Calculations with HSE06+D3, carried out in VASP 6.6.1, yielded the electron affinity, energy above the bulk, layer spacing and minimum direct gap of the 11 sheets that contain selenium shown in the table.

| crystal | form | electron affinity (eV) | energy above the bulk (J/m²) | layer spacing (Å) | minimum direct gap (eV) |
|---|---|---|---|---|---|
| AlIn2Se3 | 2 layers | 3.8 | 0.181 | 8.55 | 2.39 |
| Mg2Al2Se5 | 2 layers | 3.2 | 0.194 | 16.06 | 2.25 |
| Al2Se5 | 2 layers | 3.6 | 0.194 | 6.54 | 2.48 |
| Ga2Se5 | 2 layers | 3.7 | 0.205 | 6.39 | 2.46 |
| MgPSe3 | 3 layers | 3.5 | 0.215 | 6.79 | 3.06 |
| ZrSn3Se8 | 2 layers | 5.6 | 0.226 | 6.38 | 1.34 |
| HfSe2 | 4 layers | 4.9 | 0.230 | 6.53 | 2.24 |
| Sb2Te2Se | 2 layers | 4.4 | 0.255 | 10.16 | 0.76 |
| Hf2TiSe4S2 | 2 layers | 5.1 | 0.268 | 6.24 | 0.97 |
| SbSe2 | 4 layers | 3.8 | 0.304 | 5.09 | 1.61 |
| BiSe2 | 3 layers | 3.8 | 0.389 | 4.88 | 1.56 |

A larger layer spacing is in general accompanied by a lower energy above the bulk. An exception is formed by Sb2Te2Se and Ga2Se5: Sb2Te2Se has the larger layer spacing (10.16 Å against 6.39 Å), yet its energy above the bulk is higher (0.255 J/m² against 0.205 J/m²). With 0.389 J/m², the energy above the bulk of BiSe2 is the highest in the table. That of AlIn2Se3, 0.181 J/m², is the lowest. For the 3 crystals that contain aluminium, the mean energy above the bulk amounts to 0.190 J/m². For all others it is 0.262 J/m².